### Point defects in crystals that contain nitrogen: gap between filled and empty levels and substitution energy

Here 10 point defects in crystals that contain nitrogen are compared by their gap between filled and empty levels and substitution energy, each value calculated with r2SCAN+rVV10 as implemented in the unnamed plane-wave code.

| crystal | crystal structure | defect | gap between filled and empty levels (eV) | substitution energy (eV) |
|---|---|---|---|---|
| BaHfN2 | P4/nmm | Ti-doped, cell of 32 atoms | 1.49 | 0.29 |
| Ga6P5N | Cm | Cd-doped, cell of 36 atoms | 0.00 | 1.07 |
| Al6C3N2 | R-3m | Ga-doped, cell of 44 atoms | 0.03 | 1.26 |
| Ge3N4 | P6_3/m | Fe-doped, cell of 42 atoms | 0.15 | 2.13 |
| GaInN2 | P-4m2 | Pb-doped, −0.5% biaxial strain in the (001) plane, cell of 32 atoms | 0.00 | 2.44 |
| AlGa5N6 | P3m1 | Cd-doped, cell of 48 atoms | 0.00 | 4.13 |
| CuPN2 | I-42d | Se-doped, cell of 40 atoms | 0.28 | 4.32 |
| ScAlN2 | P-3m1 | Sn-doped, cell of 48 atoms | 0.00 | 5.51 |
| Hf3N4 | I-43d | Pt-doped, cell of 28 atoms | 0.76 | 7.88 |
| TaNO | C2/m | Pb-doped, cell of 48 atoms | 0.69 | 8.62 |

Among the crystals, 3 contain gallium. Their mean gap between filled and empty levels is 0.00 eV, while that of the others is 0.49 eV. No clear connection between substitution energy and gap between filled and empty levels can be read from these values. Here the defects carry no charge, and the energies assume atoms are exchanged with the pure elements.